Point defects in crystals that contain arsenic: maximum gap near the Fermi level and defect formation energy

Here, 12 point defects in crystals that contain arsenic are listed with their maximum gap near the Fermi level and defect formation energy. Each value was computed with PBE in VASP 6.6.1.

| crystal | crystal structure | defect | max. gap near the Fermi level (eV) | defect formation energy (eV) |
|---|---|---|---|---|
| Al5As3P2 | R3m | Al-on-P antisite (site 2 of 2), cell of 70 atoms | 0.53 | 4.09 |
| Ga3AlAs4 | Pm | As vacancy (site 2 of 4), cell of 31 atoms | 0.25 | 3.26 |
| Al5Sb2As2P | Cm | Al vacancy (next to 1 As, 1 P and 2 Sb), cell of 29 atoms | 0.55 | 2.83 |
| LiGaAsI | R3m | As vacancy, cell of 27 atoms | 0.65 | 2.68 |
| GaIn3As3P | Amm2 | As vacancy (next to 2 Ga and 2 In), cell of 31 atoms | 0.33 | 2.65 |
| GaInAs2 | R3m | As vacancy (next to 1 Ga and 3 In), cell of 27 atoms | 0.28 | 1.99 |
| GaAlAs2 | P-4m2 | As-on-Ga antisite, cell of 32 atoms | 0.22 | 1.89 |
| AlAs | wurtzite | Cu interstitial, cell of 37 atoms | 0.45 | 1.78 |
| Tl3AsSe2S | Cm | Se vacancy, cell of 27 atoms | 0.51 | 1.39 |
| Al2In2Sb3As | Pmm2 | As-on-Al antisite (next to 2 As and 2 Sb), cell of 32 atoms | 0.40 | 1.29 |
| ZnGeAsN | P3m1 | N vacancy, cell of 35 atoms | 0.27 | 0.08 |
| Al2AsP | R3m | P-on-As antisite, cell of 52 atoms | 1.44 | −0.31 |

Knowing the defect formation energy of a crystal in this table does not help much to guess its maximum gap near the Fermi level. The mean maximum gap near the Fermi level differs between two groups. It is 0.71 eV for the 4 crystals that contain phosphorus. It is 0.38 eV for the others. The P-on-As antisite in Al2AsP has a maximum gap near the Fermi level of 1.44 eV. This is the largest maximum gap near the Fermi level in the table. The As-on-Ga antisite in GaAlAs2 has the smallest maximum gap near the Fermi level, at 0.22 eV.

Every defect in this list is neutral. Atoms are exchanged with the pure elements to form it, and the energies are given on that basis.